## Crystals that contain nickel, calculated Debye temperature, entropy at 298 K and longitudinal speed of sound

The Debye temperature, entropy at 298 K and longitudinal speed of sound given here for 15 crystals that contain nickel come from PET-OMAD-S calculations in UPET 0.3.1.

```json
[
  {"crystal": "InNiBi", "structure": "half-Heusler", "elastic Debye temperature (K)": 211, "entropy at 298 K (J/(K·mol of atoms))": 42.38, "longitudinal speed of sound (km/s)": 3.5},
  {"crystal": "Sc2NiPd", "structure": "Heusler", "elastic Debye temperature (K)": 327, "entropy at 298 K (J/(K·mol of atoms))": 37.17, "longitudinal speed of sound (km/s)": 5.1},
  {"crystal": "NiCuSn", "structure": "I4/mmm", "elastic Debye temperature (K)": 310, "entropy at 298 K (J/(K·mol of atoms))": 35.34, "longitudinal speed of sound (km/s)": 4.6},
  {"crystal": "LuY3Ni4Sb4", "structure": "P-43m", "elastic Debye temperature (K)": 322, "entropy at 298 K (J/(K·mol of atoms))": 35.09, "longitudinal speed of sound (km/s)": 4.7},
  {"crystal": "NiAs", "structure": "NiAs type", "elastic Debye temperature (K)": 323, "entropy at 298 K (J/(K·mol of atoms))": 34.20, "longitudinal speed of sound (km/s)": 5.0},
  {"crystal": "ZrHf3Ni4Sn4", "structure": "P-43m", "elastic Debye temperature (K)": 332, "entropy at 298 K (J/(K·mol of atoms))": 33.33, "longitudinal speed of sound (km/s)": 4.7},
  {"crystal": "Mg4Ni3AgSb4", "structure": "P-43m", "elastic Debye temperature (K)": 314, "entropy at 298 K (J/(K·mol of atoms))": 33.18, "longitudinal speed of sound (km/s)": 4.6},
  {"crystal": "TiGaNi2", "structure": "Heusler", "elastic Debye temperature (K)": 366, "entropy at 298 K (J/(K·mol of atoms))": 33.02, "longitudinal speed of sound (km/s)": 5.5},
  {"crystal": "Zr3TiNi4Sn4", "structure": "P-43m", "elastic Debye temperature (K)": 375, "entropy at 298 K (J/(K·mol of atoms))": 31.16, "longitudinal speed of sound (km/s)": 5.3},
  {"crystal": "Ga3NiRu2", "structure": "P-3m1", "elastic Debye temperature (K)": 408, "entropy at 298 K (J/(K·mol of atoms))": 30.90, "longitudinal speed of sound (km/s)": 5.5},
  {"crystal": "Ni4W", "structure": "I4/m", "elastic Debye temperature (K)": 420, "entropy at 298 K (J/(K·mol of atoms))": 28.91, "longitudinal speed of sound (km/s)": 5.5},
  {"crystal": "Ni8WMo", "structure": "P4/m", "elastic Debye temperature (K)": 437, "entropy at 298 K (J/(K·mol of atoms))": 28.38, "longitudinal speed of sound (km/s)": 5.7},
  {"crystal": "AlNiCu", "structure": "Imm2", "elastic Debye temperature (K)": 413, "entropy at 298 K (J/(K·mol of atoms))": 28.25, "longitudinal speed of sound (km/s)": 5.7},
  {"crystal": "CaNi2Si2", "structure": "I4/mmm", "elastic Debye temperature (K)": 444, "entropy at 298 K (J/(K·mol of atoms))": 26.36, "longitudinal speed of sound (km/s)": 6.1},
  {"crystal": "CaNi2P2", "structure": "I4/mmm", "elastic Debye temperature (K)": 519, "entropy at 298 K (J/(K·mol of atoms))": 26.14, "longitudinal speed of sound (km/s)": 6.5}
]
```

Debye temperature and longitudinal speed of sound tend to rise together: a higher Debye temperature mostly means a higher longitudinal speed of sound. Against this, ZrHf3Ni4Sn4 has a higher Debye temperature than NiAs (332 K against 323 K) but a lower longitudinal speed of sound (4.7 km/s against 5.0 km/s). Whether each of these crystals can be made is not settled by such calculations, and some are known only on paper.